The table below gives density, formation energy and volume per atom for 8 crystals that contain copper, calculated with r2SCAN using the unnamed code. The mean atomic mass is included for reference. It follows from the formula and involves no calculation of the crystal.

| crystal | structure | density (g/cm³) | formation energy (eV/atom) | volume per atom (Å³) | mean atomic mass (u) |
|---|---|---|---|---|---|
| Ni2Cu7 | P-31m | 9.30 | 0.0191 | 11.2 | 62 |
| TaCu3Se2S2 | Cmm2 | 5.68 | -0.6731 | 21.7 | 74 |
| ScInCu | P6_3/mmc | 6.61 | -0.3972 | 18.7 | 74 |
| InCu3O2 | Cmme | 6.18 | -0.4826 | 15.1 | 56 |
| CuPtMo2 | Pmm2 | 12.94 | -0.0654 | 14.5 | 113 |
| Lu4Zn2CuIr | R-3m | 11.48 | -0.5564 | 19.6 | 136 |
| NbCuPtRu | P4mm | 12.81 | -0.3523 | 14.7 | 113 |
| CaCuAuSn2 | P1 | 7.82 | -0.4138 | 22.8 | 108 |

The volume per atom ranges from 11.2 Å³ for Ni2Cu7 to 22.8 Å³ for CaCuAuSn2. The volume per atom and the formation energy mostly move in opposite directions: a larger volume per atom usually comes with a lower formation energy. CaCuAuSn2 and Lu4Zn2CuIr go against this tendency. CaCuAuSn2 has the larger volume per atom of the two (22.8 Å³ against 19.6 Å³), yet its formation energy (-0.4138 eV/atom) is higher than that of Lu4Zn2CuIr (-0.5564 eV/atom). CuPtMo2 and NbCuPtRu have nearly the same volume per atom (14.5 Å³ and 14.7 Å³) but clearly different formation energies: -0.0654 eV/atom and -0.3523 eV/atom.